**Values of Grüneisen parameter, Young's modulus and minimum direct gap across crystals that contain germanium**

Using VASP at the PBEsol level, we calculated the Grüneisen parameter, Young's modulus and minimum direct gap of 12 crystals that contain germanium. The table summarizes the results.

| crystal | structure | Grüneisen parameter at 300 K | Young's modulus (GPa) | minimum direct gap (eV) |
|---|---|---|---|---|
| MgGeAs2 | I-42d | 0.38 | 65.2 | 0.68 |
| GeSe2 | I-42d | 0.40 | 27.8 | 1.58 |
| Si7Ge | Amm2 | 0.44 | 148.6 | 0.52 |
| Si5Ge | I-4m2 | 0.47 | 147.7 | 0.49 |
| Si5Ge3 | P-4m2 | 0.57 | 142.8 | 0.50 |
| SiGe3C4 | P-43m | 0.81 | 376.0 | 1.65 |
| Hf3GeO8 | Immm | 0.87 | 273.3 | 2.24 |
| GeC7 | P-43m | 0.90 | 730.1 | 2.29 |
| HfGe3O8 | Immm | 0.98 | 290.2 | 1.61 |
| ZrHfGe2O8 | I-4 | 1.03 | 252.2 | 4.14 |
| GeO2 | Pa-3 | 1.50 | 384.0 | 1.15 |
| ZnGeN2 | R-3m | 2.32 | 265.5 | 1.02 |

Crystals with a higher Young's modulus tend to have a larger Grüneisen parameter as well. Compared with ZrHfGe2O8, SiGe3C4 has a higher Young's modulus, 376.0 GPa against 252.2 GPa, and nevertheless a smaller Grüneisen parameter, 0.81 against 1.03. Likewise, GeC7 combines a higher Young's modulus than ZnGeN2 (730.1 GPa vs. 265.5 GPa) with a smaller Grüneisen parameter (0.90 vs. 2.32). At the extremes of Grüneisen parameter lie ZnGeN2, with 2.32, and MgGeAs2, with 0.38.